Using the unnamed code with PBEsol, we computed defect formation energy, maximum shift of a host atom and gap between filled and empty levels for 12 oxygen vacancies in crystals that contain oxygen. The values follow.

```
crystal    crystal structure                                      defect  defect formation energy (eV)  max. shift of a host atom (Å)  gap between filled and empty levels (eV)
LaAlO3                  R-3c                 O vacancy, cell of 39 atoms                          6.27                          0.095                                     1.444
ZrHfTi2O8                 Pm   O vacancy (site 3 of 8), cell of 23 atoms                          5.99                          0.173                                     0.370
Nb2CO                   Imm2                 O vacancy, cell of 35 atoms                          5.48                          0.022                                     0.000
TiZnO3                   R-3                 O vacancy, cell of 39 atoms                          4.97                          0.633                                     1.282
ZrHfGe2O8                I-4   O vacancy (site 2 of 2), cell of 23 atoms                          4.01                          0.346                                     2.704
InCuO2                  R-3m                 O vacancy, cell of 27 atoms                          3.72                          0.405                                     1.195
SnSiO4                  Cmmm   O vacancy (4-fold site), cell of 23 atoms                          3.59                          0.828                                     2.284
NiO                 P4_2/mmc                 O vacancy, cell of 31 atoms                          3.44                          0.134                                     0.000
GeBi2O5               Cmc2_1   O vacancy (1-fold site), cell of 31 atoms                          2.88                          0.238                                     2.312
Mg2Pd3O8              P6_3mc  O vacancy (next to 3 Pd), cell of 25 atoms                          1.64                          0.059                                     0.000
ZrO2                I4_1/amd                 O vacancy, cell of 29 atoms                          1.25                          0.053                                     0.724
Sc2O3                   Ia-3                 O vacancy, cell of 39 atoms                          0.52                          0.068                                     0.783
```

Crystals whose gap between filled and empty levels is larger tend to have a larger maximum shift of a host atom as well. An exception: the O vacancy in GeBi2O5 has the larger gap between filled and empty levels (2.312 eV against 1.282 eV for the O vacancy in TiZnO3) but a smaller maximum shift of a host atom (0.238 Å against 0.633 Å).

The O vacancy in ZrO2 is another exception: its gap between filled and empty levels is larger than that of the O vacancy in NiO (0.724 eV against 0.000 eV), yet its maximum shift of a host atom is smaller (0.053 Å against 0.134 Å). Similar gap between filled and empty levels, different maximum shift of a host atom: the O vacancy in SnSiO4 has 2.284 eV and 0.828 Å, the O vacancy in GeBi2O5 has 2.312 eV and 0.238 Å. With 0.828 Å, the O vacancy in SnSiO4 tops the table in maximum shift of a host atom. At the bottom is the O vacancy in Nb2CO, with 0.022 Å.